## Calculated effective electron mass and band gap of crystals of space group P-1

The following table gives calculated values of effective electron mass and band gap for 6 crystals of space group P-1. The calculations were carried out in CP2K at the PBE level. As a preliminary step, the crystal structures had been relaxed with PBEsol, and these structures were then used unchanged. The column giving the mean atomic mass is determined by the formula of each crystal rather than by the calculations.

| crystal | electron mass (mₑ) | mean atomic mass (u) | band gap (eV) |
|---|---|---|---|
| Sc6Al4GaInN12 | 0.43 | 30.43 | 1.123 |
| SrCaMg2O8 | 1.72 | 25.36 | 3.071 |
| YNbO4 | 1.65 | 40.97 | 3.283 |
| Na4TeO5 | 0.44 | 29.96 | 2.045 |
| K4TeO5 | 0.50 | 36.40 | 1.823 |
| Li4TeO5 | 0.66 | 23.54 | 2.725 |

Crystals with a larger band gap tend to have a larger effective electron mass as well, although the trend is not strict. Not all crystals follow the trend, as YNbO4 and SrCaMg2O8 show. The band gap is larger for YNbO4 (3.283 eV versus 3.071 eV), but the effective electron mass of YNbO4, 1.65 mₑ, is smaller than that of SrCaMg2O8, 1.72 mₑ. The calculated band gap reaches its largest value for YNbO4, namely 3.283 eV, and its smallest for Sc6Al4GaInN12, namely 1.123 eV. When one element is exchanged for the next one down its group, as in Li4TeO5 2.725 eV, Na4TeO5 2.045 eV, K4TeO5 1.823 eV, the band gap decreases at each step.